I calculated the maximum shift of a host atom, density of states near the Fermi level and outward shift of the neighbours of 13 point defects in crystals that contain hafnium with r2SCAN, using the unnamed plane-wave code, and put the results in the table below.

```
crystal     crystal structure                                                                  defect  max. shift of a host atom (Å)  DOS within 0.4 eV of the Fermi level (states/eV per atom)  mean outward shift of neighbours (Å)
HfN                 rock salt                                             N vacancy, cell of 31 atoms                          0.043                                                        0.3                                −0.043
HfH2                   I4/mmm                                             H vacancy, cell of 23 atoms                          0.040                                                        0.2                                −0.030
Hf2Au                  I4/mmm  Hf vacancy, −0.75% biaxial strain in the (001) plane, cell of 26 atoms                          0.124                                                        0.6                                 0.007
ZrHf5TiN7                 R3m                               N vacancy (site 5 of 7), cell of 41 atoms                          0.035                                                        0.3                                 0.023
ZrHfTi2N2                Cmmm                                            Zr vacancy, cell of 23 atoms                          0.093                                                        0.6                                 0.033
HfAl2                P6_3/mmc                       Hf-on-Al antisite (site 1 of 2), cell of 36 atoms                          0.069                                                        0.4                                 0.041
ZrHf2NbN4                Cmmm                                            Nb vacancy, cell of 31 atoms                          0.096                                                        0.3                                 0.056
Hf4BN3                  Pm-3m                                             N vacancy, cell of 31 atoms                          0.080                                                        0.3                                 0.068
ZrHfNbN3                 Imm2                                            Nb vacancy, cell of 29 atoms                          0.162                                                        0.3                                 0.086
Hf3Ti3C2N4                 Cm                     C vacancy (next to 4 Hf and 2 Ti), cell of 35 atoms                          0.145                                                        0.3                                 0.093
Zr2HfTi2N5                 Cm                              Ti vacancy (site 1 of 2), cell of 29 atoms                          0.165                                                        0.3                                 0.128
HfPdBi                   I4mm                                     Bi-on-Pd antisite, cell of 27 atoms                          0.300                                                        0.5                                 0.136
CaMgHf2P4              P4/mmm                                     Ca-on-Hf antisite, cell of 64 atoms                          0.212                                                        0.3                                 0.141
```

The Bi-on-Pd antisite in HfPdBi has the largest maximum shift of a host atom in the table at 0.300 Å, and the N vacancy in ZrHf5TiN7 has the smallest maximum shift of a host atom at 0.035 Å. I see a tendency for a larger maximum shift of a host atom to come with a larger outward shift of the neighbours, with a few entries that don't follow it. I'd point to the Hf vacancy in Hf2Au and the Hf-on-Al antisite in HfAl2 as one exception. The maximum shift of a host atom is 0.124 Å for the Hf vacancy in Hf2Au and 0.069 Å for the Hf-on-Al antisite in HfAl2, while the outward shift of the neighbours is 0.007 Å for the Hf vacancy in Hf2Au and 0.041 Å for the Hf-on-Al antisite in HfAl2, so the outward shift of the neighbours of the Hf vacancy in Hf2Au is smaller despite its larger maximum shift of a host atom.